# Mean nearest-neighbour distance and formation energy of crystals of space group P4/nmm, as calculated

For 10 crystals of space group P4/nmm we calculated the mean nearest-neighbour distance and formation energy with SevenNet-0 in SevenNet, and the table collects the results. The column with the mean atomic mass needs no calculation at all. You can read it off the formula.

| crystal | mean nearest-neighbour distance (Å) | formation energy (eV/atom) | mean atomic mass (u) |
|---|---|---|---|
| LuClO | 2.449 | −3.131 | 75.47 |
| TiAg | 2.861 | −0.106 | 77.87 |
| Zr2CN | 2.314 | −1.317 | 52.12 |
| YAuAs2 | 2.859 | −0.742 | 108.93 |
| TaAsO5 | 1.743 | −2.041 | 47.98 |
| ScAlN2 | 2.013 | −1.524 | 24.99 |
| YCuAs2 | 2.688 | −0.827 | 75.57 |
| MgInBi | 3.079 | −0.099 | 116.03 |
| PrMg2Al2 | 2.839 | −0.185 | 48.70 |
| CoNiCu4Ag2 | 2.610 | 0.208 | 73.44 |

The formation energy spans from −3.131 eV/atom for LuClO up to 0.208 eV/atom for CoNiCu4Ag2. The mean nearest-neighbour distance and the formation energy mostly go up together here. Where the mean nearest-neighbour distance is larger, the formation energy is usually higher too. Not every pair fits. For YAuAs2 the mean nearest-neighbour distance is 2.859 Å and for CoNiCu4Ag2 it is 2.610 Å, so YAuAs2 is ahead there. Its formation energy, however, is lower: −0.742 eV/atom for YAuAs2, 0.208 eV/atom for CoNiCu4Ag2.